## Films that contain strontium, work function, mean nearest-neighbour distance and surface energy

Below are work function, mean nearest-neighbour distance and surface energy of 10 films that contain strontium, calculated with PBEsol using VASP.

| crystal | crystal structure | film | work function (eV) | mean nearest-neighbour distance (Å) | surface energy (J/m²) |
|---|---|---|---|---|---|
| SrB6(110) | Pm-3m | 8.9 Å | 4.921 | 1.868 | 3.0 |
| SrNi2Ge2(101) | I4/mmm | 3.8 Å | 4.460 | 2.387 | 1.2 |
| SrCo2As2(101) | I4/mmm | 7.4 Å | 4.039 | 2.423 | 1.0 |
| SrSi2(100) | I4_1/amd | 4.4 Å | 2.914 | 2.555 | 0.9 |
| Sr4As2O(100) | I4/mmm | 7.2 Å | 2.963 | 2.727 | 0.8 |
| SrAg4Sb2(10-10) | R-3m | 5.4 Å | 4.068 | 2.804 | 0.8 |
| SrAl2InSb(11-20) | P3m1 | 9.0 Å | 3.302 | 2.877 | 0.5 |
| SrPb(010) | Cmcm | 18.3 Å | 2.348 | 3.274 | 0.4 |
| K5Sr2Bi3(100) | I4/mmm | 8.6 Å | 2.536 | 3.480 | 0.4 |
| Sr5Mg(10-10) | R32 | 8.1 Å | 2.629 | 3.611 | 0.4 |

Sr5Mg(10-10) has the largest mean nearest-neighbour distance (3.611 Å), SrB6(110) the smallest (1.868 Å). The surface energy and the mean nearest-neighbour distance tend to move in opposite directions: higher surface energy, smaller mean nearest-neighbour distance.